**Electron affinity and surface energy computed for films that contain aluminium**

We calculate the electron affinity and surface energy of 6 films that contain aluminium with r2SCAN in VASP, and the following table reports the results.

| crystal | crystal structure | film | electron affinity (eV) | surface energy (J/m²) |
|---|---|---|---|---|
| KAlMo2O8(10-10) | P-3m1 | 4.9 Å | 5.96 | 2.25 |
| Al5AsP4(100) | Imm2 | 5.8 Å | 5.05 | 1.07 |
| Al2GaAs2P(010) | Imm2 | 5.9 Å | 4.84 | 0.95 |
| SrAl2GaAs(11-20) | P3m1 | 4.2 Å | 3.12 | 0.67 |
| AlGa2Sb2As(100) | Imm2 | 6.4 Å | 4.73 | 0.67 |
| AlSb(110) | zinc blende | 13.1 Å | 4.13 | 0.65 |

A higher surface energy tends to go with a larger electron affinity in this table. SrAl2GaAs(11-20) and AlSb(110) depart from the trend. With a surface energy of 0.67 J/m², SrAl2GaAs(11-20) exceeds AlSb(110) (0.65 J/m²), yet the electron affinity of SrAl2GaAs(11-20), 3.12 eV, is smaller than that of AlSb(110), 4.13 eV.

Among these crystals, KAlMo2O8(10-10) has the highest surface energy, 2.25 J/m², and AlSb(110) the lowest, 0.65 J/m². A mean surface energy of 0.76 J/m² characterizes the 3 crystals that contain gallium, compared with 1.32 J/m² for the others.